Computed work function, energy above the bulk, layer spacing and mean nearest-neighbour distance for sheets that contain selenium

Here we have 9 sheets that contain selenium, and for each one the table lists the work function, energy above the bulk, layer spacing and mean nearest-neighbour distance, all calculated with PBE+D3(BJ) in the unnamed plane-wave code.

| crystal | form | work function (eV) | energy above the bulk (J/m²) | layer spacing (Å) | mean nearest-neighbour distance (Å) |
|---|---|---|---|---|---|
| TaWSe4 | 2 layers | 5.33 | 0.63 | 6.3305 | 2.55 |
| NbSe2 | 4 layers | 5.56 | 0.59 | 6.3285 | 2.60 |
| Hf3SnSe8 | 2 layers | 5.71 | 0.41 | 6.1443 | 2.68 |
| HfTaSe4 | 4 layers | 4.82 | 0.57 | 6.1007 | 2.61 |
| ZrSnSe4 | 2 layers | 5.85 | 0.41 | 6.0988 | 2.69 |
| ZrHfTaSe6 | 2 layers | 4.96 | 0.53 | 6.0895 | 2.63 |
| GeSeS | 3 layers | 5.67 | 0.37 | 5.8826 | 2.47 |
| ScNb2InSe4S4 | 2 layers | 5.56 | 0.46 | 5.8697 | 2.51 |
| TaSnSe2S2 | 2 layers | 5.42 | 0.43 | 5.8403 | 2.53 |

Of all the crystals here, ZrSnSe4 gives the largest work function, 5.85 eV, and HfTaSe4 the smallest work function, 4.82 eV. Broadly, crystals with a larger work function have a lower energy above the bulk, though not every pair follows this. One exception is TaWSe4 against HfTaSe4: TaWSe4 has the larger work function (5.33 eV against 4.82 eV), yet its energy above the bulk is higher, 0.63 J/m² against 0.57 J/m². The 4 crystals that contain tantalum have a mean work function of 5.13 eV, and the rest a mean of 5.67 eV.